Here we look at 20 films that contain silver. Their surface energy and mean nearest-neighbour distance were calculated with PET-OMAD-S, using UPET 0.3.1, and are collected in the table.

```
crystal,crystal structure,film,surface energy (J/m²),mean nearest-neighbour distance (Å)
KAgTe(100),P4/nmm,7.1 Å,0.284,2.9589
CaAg(100),Cmcm,4.0 Å,0.676,2.8842
AgAu(101),P4/mmm,11.7 Å,0.986,2.8492
AgAu2(010),Immm,10.2 Å,1.179,2.8380
ScAg2(110),I4/mmm,7.6 Å,1.203,2.8306
ZnAg3(111),Cu3Au type,9.2 Å,1.003,2.8006
In4CuAg(100),I422,13.5 Å,0.676,2.7499
AgInTe2(11-20),R3m,9.2 Å,0.196,2.7371
AgAuPt2(010),C2/m,5.6 Å,1.765,2.6864
AgAu2Pt3(010),Amm2,8.3 Å,1.643,2.6564
Cu2AgSn(010),P2_1/m,4.3 Å,0.900,2.6018
CuAgAuSn(11-20),P3m1,6.3 Å,0.841,2.5746
Ni2AgSn(110),Heusler,6.5 Å,1.263,2.5733
LiAgCl2(110),P4/mmm,10.7 Å,0.133,2.5681
NiAgSn2(10-10),P-3m1,7.2 Å,0.877,2.5666
Al3Cu2Ag(110),P2/m,9.5 Å,1.051,2.4406
LaAgSO(100),P4/nmm,4.0 Å,0.458,2.3832
InAg2IN2(100),I-4m2,6.4 Å,0.610,2.2782
Hf2AgN3(11-20),R-3m,4.9 Å,2.195,2.0572
CoAgO2(11-20),R-3m,5.7 Å,1.534,1.8885
```

Comparing the surface energy and the mean nearest-neighbour distance column, we find no clear trend between them. The mean nearest-neighbour distance ranges from 1.8885 Å for CoAgO2(11-20) up to 2.9589 Å for KAgTe(100).